The table below lists the minimum direct gap, ionisation energy and electron affinity of 15 films that contain germanium, as calculated with HSE06@PBE in GPAW 26.7.0. Structural relaxation was carried out in advance with LDA, not with the method used for the values reported here.

```
crystal        crystal structure              film  minimum direct gap (eV)  ionisation energy (eV)  electron affinity (eV)
Si2Ge3Sn(010)               Imm2  18.0 Å, H-capped                    1.060                   4.426                   3.373
GeSnTe2(010)                  Cm             4.3 Å                    0.991                   4.478                   3.663
SiGe3(10-10)              P6_3mc  13.6 Å, H-capped                    1.337                   4.678                   3.356
GeSnS2(010)                   Cm             7.7 Å                    1.283                   4.888                   3.662
SiGe(001)                   Pmma   5.5 Å, H-capped                    2.616                   5.636                   3.023
MgGeN2(100)               Pna2_1            13.7 Å                    2.809                   5.721                   2.953
ZnGeN2(100)               Pna2_1             5.4 Å                    2.869                   6.571                   3.742
SiGeSnN4(010)             P2_1/m             6.2 Å                    1.806                   6.685                   4.878
Ge2SiN4(010)              P2_1/m             7.5 Å                    2.222                   6.711                   4.489
Ge3N4(0001)               P6_3/m             7.7 Å                    2.028                   6.770                   4.741
Zn2GeS4(101)               I-42m             9.3 Å                    3.782                   6.964                   3.182
Cs2GeCl6(111)              Fm-3m             5.7 Å                    3.803                   7.524                   3.721
SiGeN2O(100)                P2_1             9.5 Å                    4.730                   7.701                   3.120
MgGeO3(11-20)                R-3             9.8 Å                    4.525                   8.303                   3.778
GeO2(0001)                P3_121             5.6 Å                    4.012                   9.333                   5.415
```

At 4.730 eV, the minimum direct gap of SiGeN2O(100) is the largest in this set. That of GeSnTe2(010), at 0.991 eV, is the smallest. In general, crystals with a larger minimum direct gap also have a higher ionisation energy, although the relation is not strict. The tendency is not followed by SiGe(001) and SiGeSnN4(010). Here SiGe(001) has the larger minimum direct gap, 2.616 eV compared with 1.806 eV, while its ionisation energy of 5.636 eV is lower than the value of 6.685 eV for SiGeSnN4(010). The comparison of MgGeN2(100) with Ge3N4(0001) also runs counter to the tendency, since MgGeN2(100) has a larger minimum direct gap than Ge3N4(0001), 2.809 eV against 2.028 eV, but its ionisation energy of 5.721 eV is lower than the 6.770 eV found for Ge3N4(0001).